Computed volume per atom, density and formation energy of crystals of space group P-6m2

The volume per atom, density and formation energy shown here for 8 crystals of space group P-6m2 were obtained by calculation, with PBE as the method and GPAW as the program. The mean atomic mass in the table is taken from the formula rather than from the calculations.

| crystal | volume per atom (Å³) | density (g/cm³) | formation energy (eV/atom) | mean atomic mass (u) |
|---|---|---|---|---|
| Ca3Te2Se | 30.93 | 4.07 | -1.683 | 75.7 |
| LaInGe | 26.51 | 6.81 | -0.566 | 108.8 |
| Ti2PI | 19.00 | 5.54 | -0.655 | 63.4 |
| Zr4CdGeC2 | 17.48 | 6.82 | -0.746 | 71.7 |
| Cr3Co3Bi2 | 15.24 | 10.22 | 0.479 | 93.8 |
| ScNbFe4 | 13.70 | 7.30 | -0.203 | 60.2 |
| Ni2Ir2SiGe | 12.78 | 13.04 | -0.286 | 100.4 |
| TaW5N6 | 10.42 | 15.73 | -0.249 | 98.7 |

The highest formation energy in the table belongs to Cr3Co3Bi2, at 0.479 eV/atom, and the lowest to Ca3Te2Se, at -1.683 eV/atom. The density and the formation energy tend to move together. A higher density usually comes with a higher formation energy, but not in every case. Ni2Ir2SiGe does not fit this tendency: its density is higher than that of ScNbFe4 (13.04 g/cm³ against 7.30 g/cm³), yet its formation energy is lower (-0.286 eV/atom against -0.203 eV/atom). Another case runs against the tendency. TaW5N6 has a higher density than Cr3Co3Bi2, 15.73 g/cm³ compared with 10.22 g/cm³, but its formation energy of -0.249 eV/atom is lower than the 0.479 eV/atom found for Cr3Co3Bi2.